### Crystals of space group P-6m2 that contain sulfur and their density, lattice parameter a and minimum direct gap

The table lists 6 crystals of space group P-6m2 that contain sulfur. For each, it gives the density, lattice parameter a and minimum direct gap. All values were calculated with vdW-DF-cx in SIESTA.

```
crystal  density (g/cm³)   a (Å)  minimum direct gap (eV)
CdZnS2             3.958  4.0100                     0.22
ZnPbS2             5.127  3.8866                     0.70
ZnSnS2             3.844  3.8341                     0.71
GaInS2             4.313  3.7394                     0.99
WSeS               8.613  3.2307                     1.05
W3MoS8             7.087  3.1626                     1.54
```

The top value of the lattice parameter a belongs to CdZnS2: 4.0100 Å. The bottom value belongs to W3MoS8: 3.1626 Å. Here the minimum direct gap runs against the lattice parameter a without exception. One ranking is the mirror of the other. Consider the crystals that contain zinc. There are 3 of them. On average their lattice parameter a is 3.9102 Å, against 3.3776 Å for the others.